Here are 15 crystals that contain oxygen. We calculated their maximum atomic spin moments with r2SCAN+rVV10, using VASP 6.6.1. Structures first, then these numbers. The structures were relaxed with rev-vdW-DF2. One column doesn't come from the calculations: the mean atomic mass. You get that from the formula.

```
crystal           mean atomic mass (u)  max. spin moment of an atom (μB)
MnSeO4 (Cmcm)                    32.98                             4.524
MnAsO3 (I4mm)                    35.57                             4.187
Fe2SeSO (P-6m2)                  47.74                             3.931
Cr2TeBr2O (Pmm2)                 67.90                             3.759
MnSbO3 (P4mm)                    44.94                             3.516
Cr2SeI2O (Pmm2)                  75.46                             3.228
AlCoSb2O6 (Pmm2)                 42.54                             2.935
AlCoAs2O6 (Pmm2)                 33.18                             2.915
CoH2O2 (P-3m1)                   18.59                             2.707
CoIrSb2O6 (P4mm)                 59.07                             2.673
MnSeO4 (Ama2)                    32.98                             2.556
NiH2O2 (P-3m1)                   18.54                             1.689
NiO (P4/nmm)                     37.35                             0.864
CuPb3O4 (I4mm)                   93.64                             0.552
TiBiO3 (P4mm)                    60.97                             0.540
```

Which crystal has the largest maximum atomic spin moment? That's MnSeO4 (Cmcm), at 4.524 μB. The smallest belongs to TiBiO3, at 0.540 μB. What about the mean atomic mass and the maximum atomic spin moment? In this table I don't see a clear link between them. MnSeO4 (Cmcm) and AlCoAs2O6 have nearly equal mean atomic masses, 32.98 u and 33.18 u. Their maximum atomic spin moments differ clearly, 4.524 μB and 2.915 μB.